For 7 point defects in crystals that contain gallium, I computed the change in volume per atom and distance to the site's neighbours with CP2K 2026.2 at the LDA level, and the results are collected in the following table.

| crystal | crystal structure | defect | change in volume (%) | mean distance to neighbours (Å) |
|---|---|---|---|---|
| AlGaPN | P3m1 | Sn-doped, +2% biaxial strain in the (0001) plane, cell of 36 atoms | 1.1 | 2.10 |
| AlGaAsP | Pmm2 | 25% Zn | -0.7 | 2.36 |
| GaInAs2 | R3m | Si-doped, cell of 28 atoms | -0.4 | 2.47 |
| Ga3Sb2As | P3m1 | Mg-doped, cell of 24 atoms | 0.9 | 2.62 |
| GaAs | zinc blende | Br-doped, cell of 54 atoms | 2.2 | 2.74 |
| AlGaBiAs | R3m | Pb-doped, cell of 28 atoms | 2.4 | 2.82 |
| GaIn2Te3 | P-3m1 | Sn-doped, cell of 24 atoms | 2.0 | 3.05 |

Of the crystals in the table, Pb-doped AlGaBiAs has the largest change in volume per atom (2.4 %) and AlGaAsP with 25% Zn the smallest (-0.7 %). Crystals with a larger change in volume per atom mostly have a larger distance to the site's neighbours as well. The tendency does not hold for Sn-doped AlGaPN and Si-doped GaInAs2. The change in volume per atom is 1.1 % for Sn-doped AlGaPN and -0.4 % for Si-doped GaInAs2, so it is larger for Sn-doped AlGaPN, whereas the distance to the site's neighbours of Sn-doped AlGaPN (2.10 Å) is smaller than that of Si-doped GaInAs2 (2.47 Å).